## Calculated band gap and effective electron mass of crystals that contain bromine

A table of 12 crystals that contain bromine is given below, with the band gap and effective electron mass of each. These quantities were computed with PBE+D3(BJ), and GPAW was used for the calculations.

```
crystal	band gap (eV)	electron mass (mₑ)
LiAuIBr (P3m1)	0.72	0.2
LiAlBr4 (P-4m2)	0.71	0.2
Mg2IBr3 (P3m1)	3.00	0.3
BiSbSe2Br2 (P2_1/m)	1.24	0.3
Cd2Br3Cl (Fmm2)	2.45	0.3
LiInPBr (R3m)	0.80	0.4
MoAsBr (R3m)	0.41	0.5
AlCuI3Br (Cm)	0.60	0.7
Au2BrCl (I-4m2)	1.79	0.7
SeBr4 (P2_12_12_1)	1.47	0.8
Mg2PbI3Br3 (Pm)	2.35	0.8
HfTiAs2Br2 (Pm)	0.94	1.1
```

The largest band gap in the table is found for Mg2IBr3 (3.00 eV), and the smallest band gap for MoAsBr (0.41 eV). In this table, band gap and effective electron mass are not related in any clear way. If only the 3 crystals that contain lithium are considered, a mean band gap of 0.74 eV is obtained, compared with 1.58 eV for the remaining crystals.